The minimum optical phonon frequency, maximum zone-centre phonon frequency without LO shift and mean nearest-neighbour distance of 12 crystals of three elements were computed at the r2SCAN level with the unnamed plane-wave code. The table below collects the results.

```
crystal  structure  min. optical phonon at Γ (cm⁻¹)  max. phonon at Γ, no LO shift (cm⁻¹)  mean nearest-neighbour distance (Å)
YAlN2         C2/m                            -71.6                                   734                               2.0285
CdHg4S5      I-4m2                             19.4                                   273                               2.5601
LiGePb    P6_3/mmc                             25.7                                   286                               2.9619
Ag3AsO4        R3c                             29.1                                   785                               1.9098
GaAlSb2       C2/m                             36.2                                   254                               2.8328
In4SbP3         Cm                             41.4                                   323                               2.5853
Cs2BrF        R-3m                             48.0                                   152                               3.2098
Cu2AgIr       P3m1                             51.4                                   240                               2.5835
Al3InP4       Amm2                             73.0                                   435                               2.3891
HfCuN2        P3m1                             79.8                                   655                               2.0117
ThVB4         Cmmm                            135.1                                   897                               2.0280
CrFeO3         R-3                            180.0                                   657                               1.9412
```

The largest mean nearest-neighbour distance was found for Cs2BrF, at 3.2098 Å. The smallest mean nearest-neighbour distance belonged to Ag3AsO4, at 1.9098 Å. A larger mean nearest-neighbour distance generally went together with a lower maximum zone-centre phonon frequency without LO shift. LiGePb was an exception when compared with Cu2AgIr. Its mean nearest-neighbour distance was larger, 2.9619 Å against 2.5835 Å, and yet its maximum zone-centre phonon frequency without LO shift was higher, 286 cm⁻¹ against 240 cm⁻¹. The table gave phonon frequencies as computed, with imaginary frequencies written as negative values. Any negative entry therefore meant that the structure, as set up, was not stable.